Table of calculated maximum zone-centre phonon frequency without LO shift, density and mean nearest-neighbour distance for crystals of four elements

This section reports calculated maximum zone-centre phonon frequency without LO shift, density and mean nearest-neighbour distance for 14 crystals of four elements. All values were obtained with PBEsol as implemented in VASP.

| crystal | max. phonon at Γ, no LO shift (cm⁻¹) | density (g/cm³) | mean nearest-neighbour distance (Å) |
|---|---|---|---|
| SrCaAsBr (P4/mmm) | 174 | 4.12 | 3.0333 |
| Cs2GeSnCl6 (P4/mmm) | 235 | 3.59 | 2.8628 |
| GaIn3As3P (Pmm2) | 311 | 5.35 | 2.5154 |
| AlGaIn2P4 (R3m) | 431 | 4.10 | 2.4180 |
| CuSiPS (R3m) | 545 | 3.68 | 2.1644 |
| Sc2AlGaO6 (R3) | 665 | 4.53 | 1.9568 |
| La2MgHfO6 (R-3) | 715 | 7.47 | 2.1172 |
| Ba2LaAsO6 (Fm-3m) | 724 | 6.57 | 2.1354 |
| BaCaZr2O6 (Pmm2) | 744 | 5.26 | 2.1612 |
| Al2Ga2InN5 (R3m) | 804 | 5.33 | 1.9316 |
| SrMgTi2O6 (I-42m) | 812 | 4.61 | 2.0327 |
| BaCaHf2O6 (P4/mmm) | 830 | 7.55 | 2.2217 |
| CsSbP2O8 (P-3) | 1222 | 3.93 | 1.7061 |
| CaH12Br2O6 (P321) | 3514 | 2.35 | 1.1830 |

At the two ends of the range in maximum zone-centre phonon frequency without LO shift are SrCaAsBr, with 174 cm⁻¹, and CaH12Br2O6, with 3514 cm⁻¹. Crystals with a larger mean nearest-neighbour distance tend to have a lower maximum zone-centre phonon frequency without LO shift, although the relation is not strict. Not every pair follows the trend, however. BaCaHf2O6 has a larger mean nearest-neighbour distance than Sc2AlGaO6, with 2.2217 Å compared with 1.9568 Å, but its maximum zone-centre phonon frequency without LO shift of 830 cm⁻¹ is higher than the 665 cm⁻¹ of Sc2AlGaO6.